We calculated the net spin moment per atom and volume per atom of 6 crystals of space group P4mm. The method was r2SCAN+rVV10, and the program was VASP. The results are in the table. The mean atomic mass was not a result of the calculations. It followed from the formula. Not all of these crystals are known to be makeable. Some exist only as calculations.

```
crystal     net moment per atom (μB)  mean atomic mass (u)  volume per atom (Å³)
FeCo3Ni3Pt                      1.37                  75.5                11.373
BiFeO3                          0.00                  62.6                12.944
MnFeCo3Ni3                      1.73                  58.0                11.080
LaFeO3                          0.00                  48.6                11.938
ZnCdCuO3                        0.02                  48.2                12.565
ScFeO3                          0.00                  29.8                11.914
```

- Net spin moment per atom and volume per atom tended to move in opposite directions. A larger net spin moment per atom usually came with a smaller volume per atom.
- ZnCdCuO3 went against this. Its net spin moment per atom was larger than that of ScFeO3 (0.02 μB against 0.00 μB). Yet its volume per atom was larger: 12.565 Å³ against 11.914 Å³.
- The volume per atom was largest for BiFeO3 (12.944 Å³) and smallest for MnFeCo3Ni3 (11.080 Å³).